## Table of densities of states near the Fermi level for crystals of space group P-4m2

The following table covers 6 crystals of space group P-4m2 and gives their densities of states near the Fermi level as calculated with PW91 in Elk. Before these runs, PBEsol relaxes each crystal structure. The calculations do not produce the mean atomic mass. The formula determines it.

```
crystal  DOS within 0.2 eV of the Fermi level (states/eV per atom)  mean atomic mass (u)
GePb2C                                                        0.35                 124.8
Si2GeC                                                        0.22                  35.2
Cu2PF                                                         0.25                  44.3
Cu2NF                                                         0.32                  40.0
Cu2AsF                                                        0.24                  55.3
Si3C                                                          0.13                  24.1
```

At 0.35 states/eV per atom, the density of states near the Fermi level of GePb2C is the highest in the set. Si3C has the lowest, 0.13 states/eV per atom. The mean atomic mass and the density of states near the Fermi level mostly increase together across the table. One exception is Cu2AsF compared with Cu2NF. Its mean atomic mass is higher (55.3 u against 40.0 u), while its density of states near the Fermi level is lower (0.24 states/eV per atom against 0.32 states/eV per atom). Moving one element down its group, the density of states near the Fermi level falls at each step: Cu2NF 0.32 states/eV per atom, Cu2PF 0.25 states/eV per atom, Cu2AsF 0.24 states/eV per atom.